The table lists lattice parameter a, band gap, density and formation energy for 6 crystals of space group P2 that contain selenium. We compute every value with r2SCAN, running the unnamed code.

<table>
<tr><th>crystal</th><th>a (Å)</th><th>band gap (eV)</th><th>density (g/cm³)</th><th>formation energy (eV/atom)</th></tr>
<tr><td>Hg6TeSe3S2</td><td>7.567</td><td>0.9</td><td>8.22</td><td>−0.194</td></tr>
<tr><td>Pb6TeSe3S2</td><td>7.557</td><td>0.7</td><td>7.79</td><td>−0.634</td></tr>
<tr><td>Cd6TeSe3S2</td><td>7.386</td><td>0.5</td><td>6.02</td><td>−0.643</td></tr>
<tr><td>Zn6TeSe3S2</td><td>6.922</td><td>1.0</td><td>5.55</td><td>−0.645</td></tr>
<tr><td>TaNbTe4Se4</td><td>6.301</td><td>0.0</td><td>6.87</td><td>−0.454</td></tr>
<tr><td>Hf3SnSe8</td><td>6.033</td><td>0.0</td><td>6.98</td><td>−1.112</td></tr>
</table>

If we scan the lattice parameter a column, Hg6TeSe3S2 comes out on top and Hf3SnSe8 ends up at the bottom. When the formation energy goes up, the lattice parameter a mostly goes up with it. Compare TaNbTe4Se4 with Cd6TeSe3S2. With −0.454 eV/atom against −0.643 eV/atom, TaNbTe4Se4 has the higher formation energy, yet its lattice parameter a of 6.301 Å comes out smaller than the 7.386 Å we find for Cd6TeSe3S2. In the series Zn6TeSe3S2 6.922 Å, Cd6TeSe3S2 7.386 Å, Hg6TeSe3S2 7.567 Å, one element moves down its group, and the lattice parameter a climbs at every step.

We cannot tell from calculations of this kind whether each crystal here can actually be made, and some are known only on paper.